## Calculated Young's modulus, density, elastic constant C44 and elastic constant C12 for crystals with the rock-salt structure

For 9 crystals with the rock-salt structure the table gives Young's modulus, density, elastic constant C44 and elastic constant C12. The numbers were calculated with r2SCAN+D3(BJ), run in GPAW.

```json
[
  {"crystal": "NaF", "Young's modulus (GPa)": 90.7, "density (g/cm³)": 2.9, "C44 (GPa)": 28.09, "C12 (GPa)": 20.67},
  {"crystal": "SrTe", "Young's modulus (GPa)": 57.8, "density (g/cm³)": 4.8, "C44 (GPa)": 16.27, "C12 (GPa)": 10.64},
  {"crystal": "HgTe", "Young's modulus (GPa)": 54.6, "density (g/cm³)": 9.8, "C44 (GPa)": 16.99, "C12 (GPa)": 39.16},
  {"crystal": "NaH", "Young's modulus (GPa)": 54.4, "density (g/cm³)": 1.5, "C44 (GPa)": 24.58, "C12 (GPa)": 11.53},
  {"crystal": "KCl", "Young's modulus (GPa)": 28.6, "density (g/cm³)": 2.1, "C44 (GPa)": 6.12, "C12 (GPa)": 5.37},
  {"crystal": "KH", "Young's modulus (GPa)": 28.1, "density (g/cm³)": 1.5, "C44 (GPa)": 9.80, "C12 (GPa)": 5.33},
  {"crystal": "AgCl", "Young's modulus (GPa)": 23.9, "density (g/cm³)": 5.7, "C44 (GPa)": 4.32, "C12 (GPa)": 42.47},
  {"crystal": "RbCl", "Young's modulus (GPa)": 22.7, "density (g/cm³)": 2.9, "C44 (GPa)": 4.44, "C12 (GPa)": 4.60},
  {"crystal": "CsCl", "Young's modulus (GPa)": 16.6, "density (g/cm³)": 3.3, "C44 (GPa)": 2.73, "C12 (GPa)": 4.27}
]
```

Looking at Young's modulus, the range runs from 16.6 GPa for CsCl up to 90.7 GPa for NaF. A higher Young's modulus usually comes with a higher elastic constant C44 here, with some exceptions. SrTe breaks this: its Young's modulus is higher than that of NaH, 57.8 GPa against 54.4 GPa, yet its elastic constant C44 is lower, 16.27 GPa against 24.58 GPa. The series KCl 28.6 GPa, RbCl 22.7 GPa, CsCl 16.6 GPa shows the Young's modulus falling at each step down the group.